We calculated the volume per atom and density of 9 crystals that contain aluminium. The calculations used r2SCAN and were run in GPAW.

```
crystal	volume per atom (Å³)	density (g/cm³)
AlGaS2 (I4/mcm)	21.0	3.19
TiAl6Mo (C2/m)	15.2	4.18
TaAlS4 (I4_1md)	19.9	4.67
Al2Ni (C2/m)	13.3	4.69
TiNbAlC (P-3m1)	14.2	5.25
AlCu (CsCl type)	13.0	5.78
AlCu2Ag (Heusler)	13.8	7.91
LuAl2BiO6 (Fm-3m)	10.3	8.63
Ti2AlW2C3 (P3m1)	11.9	9.18
```

Crystals with a higher density mostly have a smaller volume per atom. An exception to the trend: TaAlS4 has a higher density than TiAl6Mo (4.67 g/cm³ against 4.18 g/cm³), but a larger volume per atom (19.9 Å³ against 15.2 Å³). TaAlS4 has more volume per atom than TiAl6Mo, yet a higher density. Its atoms are heavier on average (56.0 u against 38.2 u). That accounts for the higher density. The density of TaAlS4 is 4.67 g/cm³, close to the 4.69 g/cm³ of Al2Ni. The volume per atom, however, is 19.9 Å³ for TaAlS4 and 13.3 Å³ for Al2Ni.